# Worked example: volume per atom and density of crystals of three elements

For this exercise we take 10 crystals of three elements and tabulate their volume per atom and density, values that were calculated with SevenNet-l3i5+D3(BJ) using SevenNet 0.13.0. The mean atomic mass is fixed by the formula, so it is not among the calculated results.

```
crystal	structure	mean atomic mass (u)	volume per atom (Å³)	density (g/cm³)
Ba2PCl	R-3m	85.27	34.6	4.096
BiSI	Pnma	122.65	29.7	6.851
ZrHfCl8	P2	55.33	27.5	3.341
Mo2SeS3	P3m1	61.18	18.0	5.658
GaIn2N3	Cm	56.90	14.3	6.612
In2Ge2O7	C2/m	44.26	13.3	5.542
LuScF6	P-3m1	41.74	12.9	5.361
YSc4N5	C2/m	33.88	11.9	4.731
LuNbO4	P-4m2	55.31	11.1	8.311
BPO4	I-4	17.63	10.6	2.760
```

The volume per atom is largest for Ba2PCl, at 34.6 Å³, and smallest for BPO4, at 10.6 Å³. There is a general tendency for the volume per atom to be larger in crystals whose mean atomic mass is higher, even if not every pair follows it. LuNbO4 and LuScF6 go against this tendency. LuNbO4 has the higher mean atomic mass (55.31 u against 41.74 u), yet its volume per atom is smaller: 11.1 Å³ against 12.9 Å³. The 3 crystals that contain oxygen have a mean volume per atom of 11.7 Å³, while the others average 21.3 Å³. Compare ZrHfCl8 and LuNbO4. Their mean atomic mass is almost equal (55.33 u and 55.31 u), while the volume per atom is 27.5 Å³ for the first and 11.1 Å³ for the second.